## Calculated Young's modulus, density and bulk modulus of crystals that contain gallium

The following table covers 16 crystals that contain gallium. Their Young's modulus, density and bulk modulus are not measured values but results of PET-MAD-S 1.6 calculations that I carried out with UPET 0.3.1.

<table>
<tr><th>crystal</th><th>structure</th><th>Young's modulus (GPa)</th><th>density (g/cm³)</th><th>bulk modulus (GPa)</th></tr>
<tr><td>LiGaS2</td><td>I-42d</td><td>60</td><td>2.923</td><td>46.5</td></tr>
<tr><td>GaPO4</td><td>I-4</td><td>48</td><td>3.077</td><td>26.2</td></tr>
<tr><td>Al3Ga2InP6</td><td>Cm</td><td>112</td><td>3.398</td><td>76.6</td></tr>
<tr><td>Al2GaIn2P5</td><td>Cm</td><td>101</td><td>3.770</td><td>72.8</td></tr>
<tr><td>AlGaPN</td><td>Pm</td><td>164</td><td>3.868</td><td>115.1</td></tr>
<tr><td>AlGa4InAs2P4</td><td>Cm</td><td>107</td><td>4.382</td><td>71.2</td></tr>
<tr><td>Al5GaIn2As8</td><td>I-4m2</td><td>89</td><td>4.435</td><td>64.3</td></tr>
<tr><td>GaInP2</td><td>P-4m2</td><td>100</td><td>4.475</td><td>71.5</td></tr>
<tr><td>AlGa2As3</td><td>P3m1</td><td>100</td><td>4.739</td><td>65.2</td></tr>
<tr><td>Al3Ga4N7</td><td>R3m</td><td>297</td><td>4.947</td><td>194.1</td></tr>
<tr><td>YSc4GaN6</td><td>Cmmm</td><td>336</td><td>5.005</td><td>185.5</td></tr>
<tr><td>AlGa6InSb6As2</td><td>Imm2</td><td>71</td><td>5.294</td><td>49.9</td></tr>
<tr><td>AlGaIn4Sb6</td><td>Cm</td><td>59</td><td>5.399</td><td>44.6</td></tr>
<tr><td>Ga3In2N5</td><td>R3m</td><td>201</td><td>6.488</td><td>163.1</td></tr>
<tr><td>GaIn6Te6Se</td><td>R3m</td><td>45</td><td>6.553</td><td>37.9</td></tr>
<tr><td>Ga2Pd</td><td>I4/mcm</td><td>70</td><td>8.430</td><td>103.2</td></tr>
</table>

A higher Young's modulus usually goes together with a higher bulk modulus in this table. The tendency does not hold for AlGa4InAs2P4 and Ga2Pd. The Young's modulus is 107 GPa for AlGa4InAs2P4 and 70 GPa for Ga2Pd, so it is higher for AlGa4InAs2P4, whereas the bulk modulus of AlGa4InAs2P4 (71.2 GPa) is lower than that of Ga2Pd (103.2 GPa). The bulk modulus ranges from 26.2 GPa for GaPO4 to 194.1 GPa for Al3Ga4N7.